**Point defects in crystals that contain niobium: density of states near the Fermi level and defect formation energy**

Here are 14 point defects in crystals that contain niobium with their density of states near the Fermi level and defect formation energy. The values were calculated with PBE, using the unnamed code.

```
crystal    crystal structure                                                                    defect  DOS within 0.4 eV of the Fermi level (states/eV per atom)  defect formation energy (eV)
TiNbGe4                 Amm2                                              Nb vacancy, cell of 29 atoms                                                      0.405                           0.7
BaSrNb2O6             P4/mmm                                 O vacancy (4-fold site), cell of 29 atoms                                                      0.327                           6.2
Nb2CrWN2                P4mm                                        Nb-on-W antisite, cell of 24 atoms                                                      0.361                          -0.2
NbPS                    Immm                                          P interstitial, cell of 31 atoms                                                      0.460                           3.5
YNbBe2Si2              P-3m1                                              Be vacancy, cell of 23 atoms                                                      0.284                           0.7
NbWMo2                  Cmm2                               Mo vacancy (14-fold site), cell of 35 atoms                                                      0.653                           3.6
Nb2Se3                P2_1/m                                         Se interstitial, cell of 31 atoms                                                      0.442                           3.1
NbVO4                   Pmma                                               V vacancy, cell of 23 atoms                                                      0.181                           1.5
NbReSi                 P-62m                         Re-on-Si antisite (6-fold site), cell of 27 atoms                                                      0.578                           2.7
Nb2W                   P-3m1  H interstitial, +1% biaxial strain in the (0001) plane, cell of 28 atoms                                                      0.842                          -0.2
ScNbInC               P6_3mc                                              Nb vacancy, cell of 31 atoms                                                      0.564                           4.7
TiNb3N4                P-6m2                                Nb vacancy (site 1 of 2), cell of 31 atoms                                                      0.448                           3.7
Ta7NbC8                 C2/m                                 C vacancy (site 1 of 4), cell of 31 atoms                                                      0.341                           0.4
TaNbC                   P2/m                       C vacancy (next to 3 Nb and 3 Ta), cell of 23 atoms                                                      0.528                           2.9
```

The defect formation energy does not follow the density of states near the Fermi level in any obvious way in this set. Each defect is neutral, and its energy is counted relative to the pure elements for any atoms added or removed.